**Calculated lattice parameter c and mean nearest-neighbour distance for crystals of space group P2_1/m that contain oxygen**

This table gives 6 crystals of space group P2_1/m that contain oxygen with their lattice parameter c and mean nearest-neighbour distance, calculated in UPET with PET-OMat-S+D3(BJ).

```
crystal   c (Å)  mean nearest-neighbour distance (Å)
ZrHfO4   7.1707                                 2.06
BeGa2O4  7.8114                                 1.74
HfSnO4   7.2449                                 2.05
Ag2CO3   4.9311                                 1.61
LaLuO3   6.5926                                 2.23
Nb2O5    7.0167                                 1.87
```

Lattice parameter c is largest for BeGa2O4 (7.8114 Å) and smallest for Ag2CO3 (4.9311 Å). Sorting by lattice parameter c gives no clear trend in mean nearest-neighbour distance.